### Table: lattice parameter a and minimum direct gap for crystals of space group P4/mmm that contain iodine

The table below gives the lattice parameter a and minimum direct gap of 7 crystals of space group P4/mmm that contain iodine, all calculated with AM05 in SIESTA 5.4.2.

| crystal | a (Å) | minimum direct gap (eV) |
|---|---|---|
| KBaI2Br | 6.69 | 3.773 |
| CsPbIF2 | 5.01 | 1.979 |
| CsPbICl2 | 5.70 | 1.495 |
| CsPbIBr2 | 5.95 | 1.404 |
| Rb2CdPbI6 | 6.21 | 1.385 |
| KGeI2Br | 5.89 | 0.225 |
| KSnI2Br | 6.20 | 0.176 |

KBaI2Br has the largest lattice parameter a in the table (6.69 Å). The smallest lattice parameter a belongs to CsPbIF2 (5.01 Å). Across these crystals, the lattice parameter a says little about the minimum direct gap. Averaged over the 3 crystals that contain caesium, the lattice parameter a is 5.55 Å, against 6.25 Å for the rest.